**A computational survey of lattice parameter a and density in crystals of the NiAs type**

This table lists 19 crystals of the NiAs type together with their lattice parameter a and density, each computed with PET-MAD-S 1.6 as implemented in UPET.

```
crystal  a (Å)  density (g/cm³)
NaBi      4.99            6.333
HgTe      4.25            9.431
AgAu      4.20           11.999
GaTe      4.07            6.453
RhTe      4.03            9.522
InSe      4.02            6.309
SiSn      3.95            5.312
RhSn      3.92            9.681
GaGe      3.92            6.051
TiAs      3.70            5.761
TiTe      3.70            6.821
ZrSi      3.65            4.863
NiSe      3.65            7.565
HfP       3.54            9.598
BAs       3.21            5.869
VP        3.16            5.119
WC        2.91           15.446
MoN       2.89            9.099
TiO       2.77            5.559
```

The largest lattice parameter a in the table belongs to NaBi (4.99 Å), and the smallest to TiO (2.77 Å). The lattice parameter a and the density do not appear to be related in any systematic way here. The lattice parameter a of WC (2.91 Å) is very close to that of MoN (2.89 Å), whereas their densities are distinctly different, at 15.446 g/cm³ and 9.099 g/cm³ respectively.